## Minimum optical phonon frequency and density of crystals of space group R-3m, a worked exercise

Consider the following 8 crystals of space group R-3m. Their minimum optical phonon frequency and density were calculated using SevenNet at the SevenNet-l3i5 level, and the results are given in the table.

| crystal | min. optical phonon at Γ (cm⁻¹) | density (g/cm³) |
|---|---|---|
| Sb | 95 | 6.30 |
| SiGe | 104 | 3.82 |
| CoPdSi2Ge2 | 61 | 6.59 |
| TlBiS2 | 38 | 7.12 |
| TiW2B6 | 64 | 10.04 |
| GaCu2Ag4Si | 27 | 8.59 |
| SiC | 231 | 2.94 |
| Ti2CN | 196 | 5.11 |

No crystal in the table exceeds the minimum optical phonon frequency of SiC, which is 231 cm⁻¹, and none falls below that of GaCu2Ag4Si, which is 27 cm⁻¹. As a general tendency, where the minimum optical phonon frequency is higher, the density is lower. Compare TiW2B6 with TlBiS2: TiW2B6 has the higher minimum optical phonon frequency, 64 cm⁻¹ as against 38 cm⁻¹, and yet its density (10.04 g/cm³) is higher than that of TlBiS2 (7.12 g/cm³).